For 14 crystals of three elements we calculated the volume per atom and density with PET-OMat-S in UPET 0.3.1, and the table collects the results. Unlike the other columns, the mean atomic mass is fixed by the formula alone.

| crystal | structure | volume per atom (Å³) | density (g/cm³) | mean atomic mass (u) |
|---|---|---|---|---|
| CaMgF4 | P4/mmm | 12.18 | 3.2 | 23.4 |
| Al2Ni2Ag | R-3m | 13.85 | 6.7 | 55.8 |
| Ti3TaN4 | P-3m1 | 10.20 | 7.7 | 47.6 |
| HfPbH6 | R-3m | 9.04 | 9.0 | 49.0 |
| Nb2Al3Ir | P6_3/mmc | 15.76 | 8.1 | 76.5 |
| NiSiAs | half-Heusler | 15.29 | 5.9 | 53.9 |
| Cd2TeSe | R-3m | 26.27 | 6.8 | 107.8 |
| WSi2C3 | P3m1 | 11.28 | 6.8 | 46.0 |
| HfSnSe4 | Cmmm | 27.53 | 6.2 | 102.2 |
| Sr2LaIn | Heusler | 38.26 | 4.7 | 107.2 |
| ZrHfS4 | Cmmm | 23.18 | 4.8 | 66.3 |
| Ni3SeS | R3 | 14.21 | 6.7 | 57.4 |
| LiBeSb | P6_3mc | 17.03 | 4.5 | 45.9 |
| GaInS2 | I4/mcm | 24.08 | 4.3 | 62.2 |

If you sort by mean atomic mass, the volume per atom tends to climb along with it. It is a tendency, not a strict rule. Al2Ni2Ag and LiBeSb go against the trend. Al2Ni2Ag has the higher mean atomic mass of the two (55.8 u versus 45.9 u), but its volume per atom of 13.85 Å³ is smaller than the 17.03 Å³ we get for LiBeSb. Of all the crystals here, Sr2LaIn has the largest volume per atom, at 38.26 Å³, and HfPbH6 has the smallest, at 9.04 Å³.